The following table gives maximum shift of a host atom, outward shift of the neighbours, defect formation energy and density of states near the Fermi level for 8 point defects in crystals that contain aluminium. The values were obtained from PBEsol calculations performed with the unnamed plane-wave code.

<table>
<tr><th>crystal</th><th>crystal structure</th><th>defect</th><th>max. shift of a host atom (Å)</th><th>mean outward shift of neighbours (Å)</th><th>defect formation energy (eV)</th><th>DOS within 0.4 eV of the Fermi level (states/eV per atom)</th></tr>
<tr><td>Ti3Mn8Al</td><td>P3m1</td><td>Ti vacancy (next to 1 Al, 12 Mn and 3 Ti), cell of 35 atoms</td><td>0.1</td><td>0.0</td><td>4.5</td><td>1.14</td></tr>
<tr><td>Nb2Al3Ni</td><td>P6_3/mmc</td><td>Al vacancy, cell of 35 atoms</td><td>0.2</td><td>0.0</td><td>3.1</td><td>0.61</td></tr>
<tr><td>Al3CoRhRu</td><td>Amm2</td><td>Rh vacancy, cell of 23 atoms</td><td>0.1</td><td>0.0</td><td>2.5</td><td>0.41</td></tr>
<tr><td>Ti2NbAl9</td><td>C2/m</td><td>Ti vacancy, cell of 35 atoms</td><td>0.2</td><td>0.0</td><td>2.5</td><td>0.36</td></tr>
<tr><td>AlGaSbP</td><td>R3m</td><td>Ga vacancy, −2.25% biaxial strain in the (0001) plane, cell of 27 atoms</td><td>0.7</td><td>−0.3</td><td>2.1</td><td>0.23</td></tr>
<tr><td>V3Al2WC2</td><td>P3m1</td><td>W-on-Al antisite (next to 6 Al and 6 V), cell of 32 atoms</td><td>0.0</td><td>0.0</td><td>1.6</td><td>0.57</td></tr>
<tr><td>Al5Cu4Ag</td><td>Cm</td><td>Ag-on-Cu antisite (next to 2 Ag, 7 Al and 3 Cu), cell of 30 atoms</td><td>0.1</td><td>0.1</td><td>0.5</td><td>0.20</td></tr>
<tr><td>AlRh</td><td>CsCl type</td><td>Al vacancy, cell of 31 atoms</td><td>0.1</td><td>0.0</td><td>0.3</td><td>0.19</td></tr>
</table>

Crystals with a higher density of states near the Fermi level tend to have a higher defect formation energy as well. The tendency does not hold for the W-on-Al antisite in V3Al2WC2 compared with the Ti vacancy in Ti2NbAl9. Although the density of states near the Fermi level of the W-on-Al antisite in V3Al2WC2 is higher, 0.57 states/eV per atom as opposed to 0.36 states/eV per atom, its defect formation energy of 1.6 eV is lower than the 2.5 eV of the Ti vacancy in Ti2NbAl9. The highest density of states near the Fermi level in the table belongs to the Ti vacancy in Ti3Mn8Al (1.14 states/eV per atom). The lowest belongs to the Al vacancy in AlRh (0.19 states/eV per atom). Only neutral defects are treated here, and the energies assume exchange of atoms with the pure elements.